The Debye temperature, formation energy and minimum optical phonon frequency of crystals of space group Amm2 that contain tungsten from calculation

For each of 13 crystals of space group Amm2 that contain tungsten, we calculated the Debye temperature, formation energy and minimum optical phonon frequency with PET-MAD-S 1.6, using UPET, and the results are collected in the table below.

\begin{tabular}{lrrr}
\hline
crystal & elastic Debye temperature (K) & formation energy (eV/atom) & min. optical phonon at Γ (cm⁻¹) \\
\hline
WMoSi2Ge2 & 546.84 & -0.1542 & 155.39 \\
W2Si3Ge & 537.45 & -0.1792 & 154.02 \\
ZrTi2WSi8 & 524.26 & -0.4206 & 110.64 \\
TiWSi4 & 510.38 & -0.2430 & 140.33 \\
TaWMoN3 & 487.83 & -0.6539 & 93.85 \\
TaWSi2Ge2 & 482.66 & -0.1285 & 138.74 \\
W2SiGe3 & 474.23 & 0.0396 & 137.29 \\
Ta2W3MoN6 & 453.44 & -0.5845 & 92.94 \\
PtRu2W & 421.36 & -0.1002 & 101.23 \\
AgRu5WMo & 408.71 & 0.1473 & 92.21 \\
TaWMoAs3 & 399.85 & -0.2447 & 67.87 \\
PtWMo2 & 325.40 & -0.0181 & 77.36 \\
Ta2WMo3 & 323.40 & -0.0633 & 101.88 \\
\hline
\end{tabular}

At one end of the range is WMoSi2Ge2, whose Debye temperature is highest in the table at 546.84 K, and at the other end is Ta2WMo3, whose Debye temperature is lowest, at 323.40 K. As a rule, though not without exceptions, the crystals whose minimum optical phonon frequency is higher also have a higher Debye temperature.

Look at Ta2WMo3 and Ta2W3MoN6 to see that the rule is not strict: Ta2WMo3 has a higher minimum optical phonon frequency (101.88 cm⁻¹ against 92.94 cm⁻¹), but a lower Debye temperature (323.40 K against 453.44 K). The mean Debye temperature is 512.64 K for the 6 crystals that contain silicon and 402.86 K for all other crystals in the table. The minimum optical phonon frequency of PtRu2W, 101.23 cm⁻¹, is close to the 101.88 cm⁻¹ of Ta2WMo3, but the two crystals are clearly apart in Debye temperature, with 421.36 K and 323.40 K.